## Calculated minimum direct gaps for crystals that contain zirconium

For 13 crystals that contain zirconium, minimum direct gaps were calculated with HSEsol, using VASP. The table gives the results. Geometries were taken from PBE relaxations done before these calculations. The mean atomic mass is not a calculated result. It follows from the formula.

| crystal | structure | mean atomic mass (u) | minimum direct gap (eV) |
|---|---|---|---|
| ZrSi3O8 | C2/m | 25.3 | 4.73 |
| ZrTi3O8 | C222 | 30.2 | 3.68 |
| MgZrO3 | R3c | 32.7 | 6.38 |
| ZrGe2O6 | C222 | 36.9 | 5.74 |
| Zr3TiO8 | Amm2 | 37.5 | 4.35 |
| ZrGeO4 | P-4m2 | 38.0 | 2.32 |
| Sr2ZrTiO6 | I4/m | 41.0 | 4.08 |
| Zr8O13 | R-3 | 44.7 | 1.22 |
| ZrHfSn2O8 | Pmmm | 52.9 | 3.27 |
| ZrHfO4 | I4_1/a | 55.6 | 5.97 |
| ZrHfO4 | P-4m2 | 55.6 | 5.92 |
| ZrHfO4 | Pmmn | 55.6 | 5.77 |
| ZrCoSb | half-Heusler | 90.6 | 2.51 |

MgZrO3 has the largest minimum direct gap in the table, 6.38 eV. Zr8O13 has the smallest, 1.22 eV. No clear link between minimum direct gap and mean atomic mass appears here.